Here we compare Fermi velocity and density of states near the Fermi level for 9 crystals that contain silicon. The values come from calculations with PBE, run in GPAW 26.7.0.

| crystal | mean Fermi velocity (×10⁵ m/s) | DOS within 0.2 eV of the Fermi level (states/eV per atom) |
|---|---|---|
| CoSi (NiAs type) | 5.20 | 0.523 |
| SiGeSn2 (R3m) | 5.04 | 0.193 |
| MoSi2 (fluorite) | 4.19 | 0.821 |
| ZrTiSi2 (Pmmm) | 4.34 | 0.535 |
| BeCo2Si (Heusler) | 3.11 | 0.416 |
| NiSi (NiAs type) | 6.99 | 0.441 |
| Nb2SiN (P4/mmm) | 5.43 | 0.618 |
| FeSi2 (P4/mmm) | 2.32 | 0.379 |
| BaAlSi (P-6m2) | 4.42 | 0.545 |

Of all the crystals here, MoSi2 has the highest density of states near the Fermi level. Its value is 0.821 states/eV per atom. The lowest density of states near the Fermi level is that of SiGeSn2, 0.193 states/eV per atom. Knowing the density of states near the Fermi level of a crystal here does not help predict its Fermi velocity.